Computed values of volume per atom, density, band gap and effective electron mass for crystals that contain tin

The table below lists the volume per atom, density, band gap and effective electron mass of 8 crystals that contain tin. All values were calculated with PBE using VASP.

<table>
<tr><th>crystal</th><th>structure</th><th>volume per atom (Å³)</th><th>density (g/cm³)</th><th>band gap (eV)</th><th>electron mass (mₑ)</th></tr>
<tr><td>Rb2CaSnBr6</td><td>P4/mmm</td><td>39.2</td><td>3.43</td><td>1.275</td><td>0.2</td></tr>
<tr><td>ZrSiSn2O8</td><td>Cm</td><td>27.1</td><td>2.48</td><td>2.966</td><td>1.2</td></tr>
<tr><td>Si3SnS8</td><td>C2</td><td>24.9</td><td>2.55</td><td>2.272</td><td>0.6</td></tr>
<tr><td>SrLa2SnO6</td><td>R32</td><td>18.2</td><td>5.29</td><td>1.607</td><td>0.5</td></tr>
<tr><td>ZnCdSn2O4</td><td>P4mm</td><td>17.7</td><td>5.61</td><td>0.760</td><td>0.2</td></tr>
<tr><td>AuSn2SbO6</td><td>Pmm2</td><td>14.0</td><td>7.76</td><td>0.458</td><td>0.5</td></tr>
<tr><td>GeSn3O8</td><td>Pmmm</td><td>11.9</td><td>6.46</td><td>0.448</td><td>0.2</td></tr>
<tr><td>Hf4Si2GeSnO16</td><td>P-4m2</td><td>11.8</td><td>7.14</td><td>3.523</td><td>0.7</td></tr>
</table>

The band gap and the effective electron mass are broadly related in the same sense, a larger band gap usually going with a larger effective electron mass. An exception is provided by Rb2CaSnBr6 and AuSn2SbO6. The band gap is larger for Rb2CaSnBr6, at 1.275 eV compared with 0.458 eV, yet the effective electron mass of Rb2CaSnBr6 is smaller, at 0.2 mₑ compared with 0.5 mₑ.